## Crystals that contain indium and their mean nearest-neighbour distance, formation energy and density

We report the mean nearest-neighbour distance, formation energy and density of 12 crystals that contain indium. The values were obtained from PBEsol calculations in VASP 6.6.1.

\begin{tabular}{lrrr}
\hline
crystal & mean nearest-neighbour distance (Å) & formation energy (eV/atom) & density (g/cm³) \\
\hline
Na3Y2InS6 (C2/m) & 2.720 & -1.541 & 3.534 \\
LiInCuAu (F-43m) & 2.701 & -0.293 & 10.459 \\
LaGa4In2 (Cmm2) & 2.683 & -0.324 & 7.004 \\
AlIn4Sb2As3 (C2) & 2.595 & -0.165 & 5.373 \\
Ba3Zr3In2N2 (P-4m2) & 2.579 & -0.408 & 6.466 \\
Ga2In4Sb3As3 (C2) & 2.578 & -0.142 & 5.628 \\
AlIn3Ni2 (Cmmm) & 2.534 & -0.197 & 7.455 \\
Ga3In2As5 (C2) & 2.490 & -0.259 & 5.458 \\
AlIn2Sb2N (I-4m2) & 2.450 & 0.164 & 5.597 \\
Ga2In2AsN3 (Cm) & 2.091 & 0.022 & 6.359 \\
GaInO2 (P6\_3/mmc) & 2.068 & -1.532 & 7.065 \\
AlGa4InN6 (Cm) & 1.941 & -0.637 & 5.897 \\
\hline
\end{tabular}

Across the table, the density spans from 3.534 g/cm³ for Na3Y2InS6 up to 10.459 g/cm³ for LiInCuAu. The formation energy does not follow the density in any clear way here. Despite a similar density, 7.004 g/cm³ for LaGa4In2 and 7.065 g/cm³ for GaInO2, the two crystals differ clearly in formation energy: -0.324 eV/atom against -1.532 eV/atom.